The data set covers 8 crystals that contain molybdenum. For each of them it gives the formation energy, density of states near the Fermi level, mean nearest-neighbour distance and density, calculated with PBEsol using VASP 6.6.1.

\begin{tabular}{lrrrr}
\hline
crystal & formation energy (eV/atom) & DOS within 0.2 eV of the Fermi level (states/eV per atom) & mean nearest-neighbour distance (Å) & density (g/cm³) \\
\hline
TiMoN (I4\_1md) & -0.9782 & 0.82 & 2.042 & 7.41 \\
HfMo4N5 (C2/m) & -0.6930 & 0.37 & 2.107 & 10.16 \\
WMo3C4 (Imm2) & -0.2272 & 0.19 & 2.182 & 10.56 \\
HfTa2MoC4 (R3m) & -0.5992 & 0.31 & 2.215 & 12.89 \\
Ti2WMoSi4 (Pmm2) & -0.4204 & 0.43 & 2.599 & 7.07 \\
NbWMoSi6 (Fmm2) & -0.5380 & 0.28 & 2.614 & 7.30 \\
ZrMoSi3Ge (Amm2) & -0.4211 & 0.40 & 2.692 & 6.32 \\
Ta3Mo2 (Fmmm) & -0.0565 & 0.79 & 2.719 & 14.66 \\
\hline
\end{tabular}

At the top end of the density of states near the Fermi level range stands TiMoN with 0.82 states/eV per atom. The bottom end is WMo3C4 with 0.19 states/eV per atom. Sorting the entries by formation energy does not put them in any recognisable order of density of states near the Fermi level. Averaged over the 3 crystals that contain tungsten, the density of states near the Fermi level is 0.30 states/eV per atom, against 0.54 states/eV per atom for the rest.